The table below lists the minimum optical phonon frequency, shear modulus and effective hole mass of 6 crystals that contain arsenic, as calculated with PBE+D4 in CP2K.

| crystal | min. optical phonon at Γ (cm⁻¹) | shear modulus (GPa) | hole mass (mₑ) |
|---|---|---|---|
| Al3AsP2 (I-4m2) | 105.21 | 46.1 | 0.32 |
| Al2AsP (R3m) | 88.33 | 45.0 | 0.29 |
| Al3SbAs2 (I-4m2) | 68.51 | 36.6 | 0.21 |
| Al2SbAs (P-4m2) | 75.46 | 35.1 | 0.20 |
| Al2SbAs (P3m1) | 54.24 | 33.7 | 0.23 |
| Al3InSb2As2 (Amm2) | 34.06 | 30.9 | 0.12 |

In general, a larger effective hole mass goes together with a higher shear modulus. Compare Al2SbAs (P3m1) with Al3SbAs2. The effective hole mass is larger for Al2SbAs (P3m1) (0.23 mₑ, against 0.21 mₑ), while the shear modulus of Al2SbAs (P3m1) is lower (33.7 GPa, against 36.6 GPa). The effective hole mass ranges from 0.12 mₑ for Al3InSb2As2 to 0.32 mₑ for Al3AsP2.